## Crystals of space group Cc: formation energy, band gap and mean nearest-neighbour distance

The table lists formation energy, band gap and mean nearest-neighbour distance for 14 crystals of space group Cc. We compute every value with PBE, running VASP.

| crystal | formation energy (eV/atom) | band gap (eV) | mean nearest-neighbour distance (Å) |
|---|---|---|---|
| Si5GeSb8 | 0.28 | 0.0 | 2.6464 |
| Si5GeP8 | 0.01 | 0.6 | 2.2602 |
| InSbTe3 | -0.13 | 0.7 | 2.8391 |
| GaSbTe3 | -0.15 | 0.6 | 2.7058 |
| GaIn2As3 | -0.27 | 0.0 | 2.5562 |
| WMoN2 | -0.32 | 0.0 | 2.1646 |
| Au2SiS3 | -0.33 | 1.5 | 2.2152 |
| Cu2SnO3 | -0.77 | 0.2 | 1.9442 |
| ZrSi2N4 | -1.08 | 1.8 | 1.7718 |
| In2PbO4 | -1.31 | 2.4 | 2.1016 |
| ReMoO5 | -1.71 | 0.0 | 1.8944 |
| TaSbO5 | -2.07 | 2.0 | 1.9426 |
| VWO5 | -2.18 | 0.0 | 1.8201 |
| AlInO3 | -2.20 | 2.3 | 1.8387 |

When the mean nearest-neighbour distance goes up, the formation energy mostly goes up with it. One exception shows up with TaSbO5 and ZrSi2N4: TaSbO5 has the larger mean nearest-neighbour distance (1.9426 Å against 1.7718 Å), and still its formation energy is lower, -2.07 eV/atom against -1.08 eV/atom. The mean nearest-neighbour distance doesn't separate Cu2SnO3 from TaSbO5 (1.9442 Å against 1.9426 Å), but the formation energy does: -0.77 eV/atom against -2.07 eV/atom. Of all these crystals, ZrSi2N4 shows the smallest mean nearest-neighbour distance at 1.7718 Å, while InSbTe3 reaches 2.8391 Å, the largest mean nearest-neighbour distance here.